This table covers 8 crystals that contain scandium. For each one it gives the band gap, minimum optical phonon frequency, mean nearest-neighbour distance and formation energy. We calculated these with PBEsol, using the unnamed plane-wave code.

```json
[
  {"crystal": "Sc2N (I4_1/amd)", "band gap (eV)": 0.0, "min. optical phonon at Γ (cm⁻¹)": 202.5, "mean nearest-neighbour distance (Å)": 2.203, "formation energy (eV/atom)": -1.356},
  {"crystal": "ScInO3 (R3c)", "band gap (eV)": 2.8, "min. optical phonon at Γ (cm⁻¹)": 139.3, "mean nearest-neighbour distance (Å)": 2.071, "formation energy (eV/atom)": -2.593},
  {"crystal": "Sc5GaN6 (P-3m1)", "band gap (eV)": 0.2, "min. optical phonon at Γ (cm⁻¹)": 93.8, "mean nearest-neighbour distance (Å)": 2.208, "formation energy (eV/atom)": -1.740},
  {"crystal": "Sc5GeTe4 (I4/m)", "band gap (eV)": 0.0, "min. optical phonon at Γ (cm⁻¹)": 57.5, "mean nearest-neighbour distance (Å)": 2.750, "formation energy (eV/atom)": -1.161},
  {"crystal": "ScGaAu (P6_3mc)", "band gap (eV)": 0.0, "min. optical phonon at Γ (cm⁻¹)": 56.5, "mean nearest-neighbour distance (Å)": 2.671, "formation energy (eV/atom)": -0.782},
  {"crystal": "Sc4AlGaN6 (C2/m)", "band gap (eV)": 0.6, "min. optical phonon at Γ (cm⁻¹)": 77.9, "mean nearest-neighbour distance (Å)": 2.135, "formation energy (eV/atom)": -1.556},
  {"crystal": "ScVO4 (I4_1/amd)", "band gap (eV)": 2.6, "min. optical phonon at Γ (cm⁻¹)": 100.0, "mean nearest-neighbour distance (Å)": 1.772, "formation energy (eV/atom)": -2.953},
  {"crystal": "ScAl3C3 (P-6m2)", "band gap (eV)": 0.0, "min. optical phonon at Γ (cm⁻¹)": 108.4, "mean nearest-neighbour distance (Å)": 2.012, "formation energy (eV/atom)": 0.270}
]
```

Crystals with a larger band gap mostly have a lower formation energy. This is a trend, not a strict rule. The trend does not hold for ScInO3 and ScVO4. ScInO3 has a band gap of 2.8 eV and ScVO4 one of 2.6 eV. Still, the formation energy of ScInO3 is higher: -2.593 eV/atom against -2.953 eV/atom. The formation energy is highest for ScAl3C3, at 0.270 eV/atom. It is lowest for ScVO4, at -2.953 eV/atom.